Using MACE with MACE-MPA-0, we computed the minimum optical phonon frequency and density of 15 crystals of space group P4mm. The table summarizes the results.

| crystal | min. optical phonon at Γ (cm⁻¹) | density (g/cm³) |
|---|---|---|
| Ag3Ir3Sb2 | 51.14 | 13.39 |
| CeTi2Ge2Sb | 56.23 | 6.51 |
| HfAlCoRh | 114.34 | 10.45 |
| Al7NiPt2Ru4 | 48.07 | 9.08 |
| BaYCuRuO5 | 68.21 | 6.48 |
| Al9NiAgIr | 31.23 | 5.61 |
| TiFe2Pd | 130.51 | 8.05 |
| Ti2SnPb3O9 | 25.99 | 7.41 |
| BaCaNb2O6 | 99.15 | 5.50 |
| HfSnO3 | -91.27 | 7.81 |
| BaCaHf2O6 | 67.84 | 7.21 |
| NbAlCoCu | 111.16 | 7.50 |
| ZrSiPb2O6 | -420.44 | 8.04 |
| BaZrAl4Au4 | 36.52 | 9.00 |
| Cu4AsP | 48.28 | 7.21 |

In this set, the density is highest for Ag3Ir3Sb2 (13.39 g/cm³) and lowest for BaCaNb2O6 (5.50 g/cm³). Here the density does not follow the minimum optical phonon frequency in any obvious way. Imaginary phonon frequencies appear in the table as negative numbers. Their presence means this form of the structure is not stable.